# A table of density and mean nearest-neighbour distance for crystals of four elements

The table lists density and mean nearest-neighbour distance for 10 crystals of four elements. All values were obtained from PBEsol calculations in VASP.

| crystal | structure | density (g/cm³) | mean nearest-neighbour distance (Å) |
|---|---|---|---|
| SrNiCO2 | P4/mmm | 5.445 | 2.0519 |
| MgCr2NiO8 | C2/m | 3.780 | 1.7072 |
| ZnHg2Te2S | Imm2 | 7.190 | 2.6078 |
| Zn4Hg4Te5S3 | P3m1 | 6.729 | 2.5567 |
| NiAgAu4Sn6 | P3m1 | 10.778 | 2.7330 |
| In4CdP4S | R3m | 4.772 | 2.5218 |
| GaIn2SbAs2 | P3m1 | 5.546 | 2.6146 |
| AlInBiP | Pmm2 | 5.626 | 2.5462 |
| WMo4As4P | Cm | 9.604 | 2.4881 |
| MgCdGe2P4 | I-4 | 3.825 | 2.3826 |

We find the smallest mean nearest-neighbour distance for MgCr2NiO8, 1.7072 Å, and the largest for NiAgAu4Sn6, 2.7330 Å. Crystals with a larger mean nearest-neighbour distance tend to have a higher density as well.

Compared with WMo4As4P, GaIn2SbAs2 has a larger mean nearest-neighbour distance (2.6146 Å versus 2.4881 Å) and yet a lower density (5.546 g/cm³ versus 9.604 g/cm³). With a mean nearest-neighbour distance of 2.5218 Å, In4CdP4S is close to WMo4As4P (2.4881 Å). Their densities, however, are 4.772 g/cm³ and 9.604 g/cm³.